### Crystals that contain sulfur: minimum direct gap, mean nearest-neighbour distance and density

The table below holds the minimum direct gap, mean nearest-neighbour distance and density for 13 crystals that contain sulfur. All values are computed with LDA in SIESTA.

```
crystal    structure  minimum direct gap (eV)  mean nearest-neighbour distance (Å)  density (g/cm³)
HfSeS           P3m1                    1.405                                2.553              7.3
BiSCl           Pnma                    1.647                                2.752              6.3
Cd3Hg2S5       I-4m2                    0.426                                2.509              6.1
Cu2HgGeS4      I-42m                    0.196                                2.293              5.7
Zn5TeSe3S       Imm2                    1.120                                2.426              5.3
CdS             P3m1                    1.150                                2.486              5.1
Zn3CdS4         P3m1                    1.753                                2.313              4.6
Zn3CdS4        P-43m                    1.928                                2.341              4.5
LiZr2BiS6       Pmm2                    1.321                                2.438              3.9
HgSO4          F-43m                    2.423                                1.589              3.4
Li3TaS4        P-43m                    3.357                                2.339              2.6
LiAlS2          P3m1                    1.540                                2.223              2.1
LiHS          Pmc2_1                    3.015                                1.738              1.5
```

Of all the crystals here, BiSCl has the largest mean nearest-neighbour distance (2.752 Å) and HgSO4 the smallest mean nearest-neighbour distance (1.589 Å). As a rule, the density is higher where the mean nearest-neighbour distance is larger, though not in every case. Against this tendency, the density of LiZr2BiS6 (3.9 g/cm³) is lower than that of Cu2HgGeS4 (5.7 g/cm³), although LiZr2BiS6 has a larger mean nearest-neighbour distance (2.438 Å against 2.293 Å).

These results do not establish that all of the crystals can be produced. Some of them have so far only been described on paper.